**Volume per atom and Young's modulus for crystals that contain sulfur**

The table below lists the volume per atom and Young's modulus of 9 crystals that contain sulfur, calculated with r2SCAN+D3(BJ) in the unnamed code.

| crystal | structure | volume per atom (Å³) | Young's modulus (GPa) |
|---|---|---|---|
| Sn2Te3S | Fmm2 | 34.170 | 25.5 |
| Cd3TeS2 | I-4m2 | 27.930 | 41.1 |
| Sb2Se2S | R-3m | 26.107 | 55.4 |
| Zr3Se5S | Cm | 25.105 | 58.5 |
| Zn2Cd4TeS5 | P3m1 | 24.496 | 53.1 |
| Ga4Se3S | Cm | 23.784 | 50.3 |
| Ga4SeS3 | Cm | 22.278 | 54.0 |
| GaS | R3m | 21.512 | 56.5 |
| NbS2 | Cmcm | 19.599 | 64.6 |

There is a general tendency for the Young's modulus to be lower in crystals whose volume per atom is larger, with some departures. Compare Sb2Se2S with Ga4Se3S. The volume per atom is 26.107 Å³ for Sb2Se2S and 23.784 Å³ for Ga4Se3S, so it is larger for Sb2Se2S, yet the Young's modulus of Sb2Se2S, 55.4 GPa, is higher than the 50.3 GPa of Ga4Se3S. Likewise, Zr3Se5S has a larger volume per atom than Ga4SeS3 (25.105 Å³ compared with 22.278 Å³), while the Young's modulus of Zr3Se5S, 58.5 GPa, is higher than the 54.0 GPa found for Ga4SeS3. For the 3 crystals that contain tellurium, the volume per atom averages 28.865 Å³. The remaining crystals average 23.064 Å³.